Minimum direct gap and effective electron mass of crystals of space group P-62m

The minimum direct gap and effective electron mass below were calculated for 16 crystals of space group P-62m with PBE, using GPAW 26.7.0. The mean atomic mass follows from the formula alone and was not calculated.

```
crystal     mean atomic mass (u)  minimum direct gap (eV)  electron mass (mₑ)
NaO                        19.49                    2.259               0.737
CaBPF10                    20.91                    7.254               0.775
SrBPF10                    24.57                    7.303               0.686
NaS                        27.52                    1.648               0.379
KO                         27.55                    2.187               0.871
CaLiAs                     40.65                    1.268               0.283
K5NaSe3                    50.60                    1.190               0.266
Ba2NaLiP2                  61.09                    0.813               0.313
Ba2NaLiAs2                 75.74                    0.685               0.192
Mg4PI5                     76.27                    1.371               0.232
Rb5NaSe3                   76.36                    1.084               0.266
Rb5CuSe3                   80.87                    0.439               0.228
Rb5AgSe3                   85.79                    0.951               0.261
Ba2NaLiSb2                 91.35                    0.736               0.272
Cs5NaSe3                  102.72                    1.180               0.312
Lu3CuTe2S3                104.43                    1.548               0.536
```

At 0.871 mₑ, the effective electron mass of KO is the largest in the table. At 0.192 mₑ, that of Ba2NaLiAs2 is the smallest. In most cases, a crystal with a larger minimum direct gap also has a larger effective electron mass. Mg4PI5 and Ba2NaLiP2 are an exception. With 1.371 eV against 0.813 eV, Mg4PI5 has the larger minimum direct gap, yet its effective electron mass of 0.232 mₑ is smaller than the 0.313 mₑ of Ba2NaLiP2. Likewise, SrBPF10 has a larger minimum direct gap than KO (7.303 eV against 2.187 eV), yet its effective electron mass is smaller, at 0.686 mₑ against 0.871 mₑ. Averaged over the 5 crystals that contain selenium, the effective electron mass is 0.267 mₑ. For the others it is 0.480 mₑ.